## Computed maximum gap near the Fermi level, maximum shift of a host atom and defect formation energy for point defects in crystals that contain zinc

The table below lists the maximum gap near the Fermi level, maximum shift of a host atom and defect formation energy of 9 point defects in crystals that contain zinc, as calculated with PBEsol in Quantum ESPRESSO.

| crystal | crystal structure | defect | max. gap near the Fermi level (eV) | max. shift of a host atom (Å) | defect formation energy (eV) |
|---|---|---|---|---|---|
| Zn6TeSe3S2 | P3m1 | S-on-Se antisite (site 1 of 3), cell of 36 atoms | 0.235 | 0.1 | -0.3 |
| ZnSiAs2 | I2_12_12_1 | Zn-on-Si antisite, −1% biaxial strain in the (100) plane, cell of 32 atoms | 0.830 | 0.1 | 1.0 |
| ZnCu2SiSe4 | I-4 | Zn-on-Si antisite, cell of 32 atoms | 0.632 | 0.1 | 0.3 |
| Zn2SeS | P-4m2 | Li interstitial, +2% biaxial strain in the (001) plane, cell of 33 atoms | 1.440 | 0.2 | 0.6 |
| ZnBe3O4 | I-42m | Zn-on-Be antisite (site 2 of 2), +0.5% biaxial strain in the (001) plane, cell of 32 atoms | 3.995 | 0.2 | 3.0 |
| MgZn2O3 | P3m1 | O vacancy (site 5 of 6), cell of 35 atoms | 1.611 | 0.3 | 3.8 |
| ZnS | R3m | S vacancy (site 3 of 5), cell of 39 atoms | 1.784 | 0.6 | 3.7 |
| Zn2BeS3 | P3m1 | Be interstitial, cell of 25 atoms | 0.984 | 1.1 | 3.4 |
| ZnCd3S4 | Cm | S-on-Cd antisite (site 2 of 3), cell of 32 atoms | 0.936 | 1.6 | 2.8 |

Splitting the table gave a mean maximum shift of a host atom of 0.7 Å for the 5 crystals that contain sulfur and of 0.2 Å for the others. The table showed a tendency for the maximum shift of a host atom to be larger in crystals where the defect formation energy was higher. One exception was the O vacancy in MgZn2O3, whose defect formation energy of 3.8 eV was higher than the 2.8 eV of the S-on-Cd antisite in ZnCd3S4, while its maximum shift of a host atom, 0.3 Å, was smaller than that of the S-on-Cd antisite in ZnCd3S4, 1.6 Å. All defects were treated as neutral, and their energies referred to atoms exchanged with the pure elements.